For this exercise we take 13 crystals that contain phosphorus and tabulate their transverse speed of sound and bulk modulus. Every value was calculated with PBEsol, using VASP 6.6.1.

| crystal | transverse speed of sound (km/s) | bulk modulus (GPa) |
|---|---|---|
| B4P3N (Cm) | 7.22 | 191 |
| Cr2AsP (Pmn2_1) | 4.21 | 195 |
| Al2GaP2N (I-4m2) | 4.16 | 108 |
| OsAsP (P2_12_12) | 3.68 | 205 |
| TaNbP2 (Imm2) | 3.65 | 212 |
| Al4SbAs2P (Pm) | 3.22 | 69 |
| Ga5As3P2 (Imm2) | 3.11 | 75 |
| AlGaIn2P4 (P3m1) | 3.03 | 74 |
| SrCa2P2 (P-3m1) | 2.95 | 44 |
| Ga3In3AsP5 (P3m1) | 2.87 | 71 |
| SrPd2P2 (I4/mmm) | 2.85 | 119 |
| Al2In2SbP3 (Pm) | 2.74 | 64 |
| Mg2Ge2SbAs2P (C2) | 2.40 | 56 |

The highest bulk modulus in the table belongs to TaNbP2, at 212 GPa, and the lowest to SrCa2P2, at 44 GPa. The bulk modulus and the transverse speed of sound broadly rise together: the crystals with a higher bulk modulus are, for the most part, those with a higher transverse speed of sound. Compare SrPd2P2 with Al4SbAs2P. The bulk modulus of SrPd2P2 is higher (119 GPa against 69 GPa), while its transverse speed of sound is lower (2.85 km/s against 3.22 km/s).